Using VASP at the PBE level, we have calculated the net spin moment per atom, surface energy and mean nearest-neighbour distance of 8 films with (11-20) faces that contain oxygen, and the table below sets them side by side.

| crystal | crystal structure | film | net moment per atom (μB) | surface energy (J/m²) | mean nearest-neighbour distance (Å) |
|---|---|---|---|---|---|
| KGdSeO(11-20) | R3m | 7.7 Å | 1.750 | 0.21 | 2.45 |
| MnZnTeO(11-20) | P3m1 | 7.8 Å | 1.250 | -0.23 | 2.13 |
| EuCuO2(11-20) | R-3m | 3.7 Å | 1.500 | 0.59 | 1.90 |
| EuMnO2(11-20) | R-3m | 3.4 Å | 2.970 | 0.56 | 2.05 |
| MgNiO2(11-20) | R-3m | 7.5 Å | 0.422 | 1.86 | 2.03 |
| NiAs2O6(11-20) | P-31m | 9.7 Å | 0.222 | 1.00 | 1.83 |
| KNdO2(11-20) | R-3m | 3.6 Å | 0.750 | 0.67 | 2.27 |
| PrCuO2(11-20) | R-3m | 3.7 Å | 0.500 | 0.58 | 1.91 |

The table suggests that the net spin moment per atom generally runs against the surface energy: crystals whose surface energy is higher mostly have a net spin moment per atom that is smaller. EuMnO2(11-20) is one case that doesn't fit. Its surface energy of 0.56 J/m² is higher than the -0.23 J/m² of MnZnTeO(11-20). Its net spin moment per atom of 2.970 μB is larger than the 1.250 μB of MnZnTeO(11-20).